Net spin moment per atom and lattice parameter a for a set of crystals of space group Pm-3m

Below are net spin moment per atom and lattice parameter a for 8 crystals of space group Pm-3m, as obtained from calculations with LDA in VASP.

```
crystal  net moment per atom (μB)  a (Å)
Fe4As                        1.85   4.21
Fe3NiO                       1.45   3.69
Fe4N                         1.26   3.65
Fe3NiC                       1.16   3.67
Mn3GaN                       0.50   3.69
Ni4N                         0.21   3.64
LaCo3B                       0.13   3.94
CeB6                         0.07   4.06
```

The net spin moment per atom ranges from 0.07 μB for CeB6 to 1.85 μB for Fe4As. In this table, net spin moment per atom and lattice parameter a appear unrelated. Of the crystals listed, 4 contain iron. Their mean net spin moment per atom is 1.43 μB, against 0.23 μB for the others.